Crystals of space group P4/mmm: shear modulus and density

This brief covers 17 crystals of space group P4/mmm. Their shear modulus and density were calculated with PBEsol, run in VASP.

| crystal | shear modulus (GPa) | density (g/cm³) |
|---|---|---|
| Mg4SiSn | 33.8 | 2.9 |
| La2SbP | 37.2 | 5.9 |
| BaZr2PbO6 | 87.5 | 7.2 |
| CsKF2 | 13.1 | 3.7 |
| FeRu | 183.8 | 11.1 |
| LiMg | 16.8 | 1.3 |
| Mg4SiGe | 43.7 | 2.6 |
| TaAl2Rh | 76.4 | 9.4 |
| Ca2TeSe | 29.0 | 4.2 |
| Ba3ZrHf2O9 | 106.2 | 7.7 |
| K2IBr | 6.9 | 3.0 |
| NbRu2Mo | 81.3 | 10.9 |
| Sr2CaSbN | 43.7 | 4.6 |
| Ca2TaAlO6 | 108.5 | 5.5 |
| HfRuN2 | 86.6 | 12.1 |
| RbLiI2 | 6.8 | 3.6 |
| ZnNiPt2 | 78.2 | 16.0 |

The shear modulus and the density broadly move together: crystals with a higher shear modulus generally have a higher density. Ca2TaAlO6 and ZnNiPt2 run against this: Ca2TaAlO6 has the higher shear modulus (108.5 GPa against 78.2 GPa), yet its density is lower, 5.5 g/cm³ against 16.0 g/cm³.

Similarly, Mg4SiGe has a higher shear modulus than CsKF2, at 43.7 GPa compared with 13.1 GPa, while its density is lower, at 2.6 g/cm³ compared with 3.7 g/cm³. Values of density range from 1.3 g/cm³ for LiMg to 16.0 g/cm³ for ZnNiPt2. Not all of these crystals need be makeable, as calculations of this kind do not show that, and some exist only on paper.